On the minimum optical phonon frequency, volume per atom, density and bulk modulus of crystals that contain titanium

We consider here 10 crystals that contain titanium, whose minimum optical phonon frequency, volume per atom, density and bulk modulus were computed with r2SCAN in the unnamed plane-wave code and are listed in the table that follows.

| crystal | structure | min. optical phonon at Γ (cm⁻¹) | volume per atom (Å³) | density (g/cm³) | bulk modulus (GPa) |
|---|---|---|---|---|---|
| TiNbC2 | I4_1/amd | 226 | 10.7 | 6.39 | 290.04 |
| TiNbSi | P3m1 | 196 | 17.4 | 5.39 | 127.26 |
| TiCo6Mo | P-6m2 | 147 | 11.1 | 9.27 | 265.55 |
| TiWN | Pmn2_1 | 128 | 12.0 | 11.33 | 285.69 |
| TiTaAl2 | Pmmm | 96 | 16.3 | 7.22 | 143.92 |
| NaTi2BiO6 | P4mm | 85 | 12.6 | 5.57 | 73.50 |
| TiGa2Ag | P-6m2 | 78 | 16.4 | 7.49 | 108.90 |
| TiAlAg | P3m1 | 70 | 16.6 | 6.10 | 108.57 |
| SrTiO3 | cubic perovskite | −84 | 11.9 | 5.11 | 189.24 |
| TiBiO3 | cubic perovskite | −101 | 12.2 | 8.29 | 191.86 |

The volume per atom and the bulk modulus broadly move in opposite directions: where the one is larger, the other is usually lower. Compare TiNbSi with NaTi2BiO6. With 17.4 Å³ against 12.6 Å³, TiNbSi has a larger volume per atom, yet its bulk modulus of 127.26 GPa is higher than the 73.50 GPa of NaTi2BiO6. Although the volume per atom of TiWN, 12.0 Å³, is close to that of SrTiO3, 11.9 Å³, their bulk moduli differ markedly, at 285.69 GPa and 189.24 GPa. A negative figure among the phonon frequencies tabulated here should be understood as an imaginary frequency, from which it follows that the structure is not stable in this form.